**Calculated formation energy, band gap and volume per atom for crystals of space group R-3m that contain oxygen**

Calculations with LDA in GPAW provide the formation energy, band gap and volume per atom of 10 crystals of space group R-3m that contain oxygen, which are given in the table below. Band gaps calculated with LDA are usually smaller than measured ones.

| crystal | formation energy (eV/atom) | band gap (eV) | volume per atom (Å³) |
|---|---|---|---|
| Fe2CO | −0.41 | 0.000 | 8.19 |
| B6O | −0.80 | 2.006 | 7.09 |
| Pb2SO | −0.83 | 0.000 | 20.36 |
| V2CO | −1.38 | 0.000 | 8.76 |
| KInO2 | −1.57 | 0.630 | 16.16 |
| LiGaO2 | −2.28 | 4.072 | 8.74 |
| AlCuO2 | −2.35 | 2.117 | 9.68 |
| Ba2SO | −2.42 | 1.718 | 25.18 |
| LiAlO2 | −3.04 | 6.624 | 7.89 |
| Zr3SiO8 | −3.50 | 2.664 | 10.07 |

As the band gap increases, the formation energy mostly decreases. An exception is B6O. Its band gap of 2.006 eV exceeds the 0.000 eV of V2CO, but its formation energy, −0.80 eV/atom, is higher than that of V2CO, −1.38 eV/atom.